A table of formation energies for crystals that contain lithium

The formation energies shown for these 19 crystals that contain lithium are calculated values, obtained with PBE in CP2K. One column stands apart: the mean atomic mass follows from the composition, not from the calculations.

| crystal | mean atomic mass (u) | formation energy (eV/atom) |
|---|---|---|
| Li2AlGaTe4 (I-4) | 78 | −0.7594 |
| LiSi2C4 (Amm2) | 16 | 0.4006 |
| LiTi2AlO6 (Pmm2) | 23 | −2.7215 |
| LiAg2AsO4 (I-42m) | 45 | −0.9164 |
| LiYHf2O6 (P4/mmm) | 55 | −3.1680 |
| Li2TaNbO6 (C2) | 38 | −2.6221 |
| Li2Pd3SN8 (R-3m) | 34 | 0.8298 |
| LiGaIr4O8 (F-43m) | 70 | −0.7817 |
| Li8IrO6 (P6_3cm) | 23 | −1.5694 |
| LiMg (R-3m) | 16 | −0.0545 |
| Li4MoO4 (I4/m) | 21 | −1.8823 |
| Li2ScBiS4 (C2/m) | 50 | −1.2784 |
| Li2SO (P6_3mc) | 15 | −1.1163 |
| CaLiGaAs2 (P3m1) | 53 | −0.7665 |
| LiClO4 (Cmcm) | 18 | −0.3858 |
| Li3Ga (Fm-3m) | 23 | −0.2087 |
| LiInTe2 (I-42d) | 94 | −0.6277 |
| Li2ZnSnS4 (I-42m) | 41 | −0.8933 |
| Li2GeO3 (Cmc2_1) | 22 | −1.9306 |

As far as this table goes, mean atomic mass and formation energy appear unrelated. Splitting the table helps: the 10 entries that contain oxygen average −1.7094 eV/atom in formation energy, the remaining ones −0.3731 eV/atom. At the top stands Li2Pd3SN8, whose formation energy of 0.8298 eV/atom is the highest in the table. At the other end lies LiYHf2O6, at −3.1680 eV/atom.